## Mean nearest-neighbour distance, surface energy and work function computed for films with (100) faces

The table lists mean nearest-neighbour distance, surface energy and work function for 6 films with (100) faces, calculated with PBE in GPAW 26.7.0.

| crystal | crystal structure | film | mean nearest-neighbour distance (Å) | surface energy (J/m²) | work function (eV) |
|---|---|---|---|---|---|
| WP2(100) | C2/m | 14.9 Å | 2.4180 | 1.5 | 4.64 |
| ScVSi2(100) | Pmn2_1 | 5.4 Å | 2.4927 | 1.6 | 3.83 |
| WSi2(100) | I4/mmm | 9.7 Å | 2.5755 | 2.7 | 4.91 |
| SrPd2As2(100) | P4/nmm | 9.0 Å | 2.6547 | 0.7 | 3.95 |
| AgTe2Se(100) | I4/mmm | 5.8 Å | 2.7274 | 0.3 | 4.14 |
| TaTe4(100) | P4/mcc | 19.9 Å | 2.8920 | 0.1 | 4.70 |

A higher surface energy tends to go with a smaller mean nearest-neighbour distance in this set. Compare WSi2(100) with WP2(100): surface energy 2.7 J/m² and 1.5 J/m², mean nearest-neighbour distance 2.5755 Å and 2.4180 Å. Here the higher surface energy comes with the larger mean nearest-neighbour distance.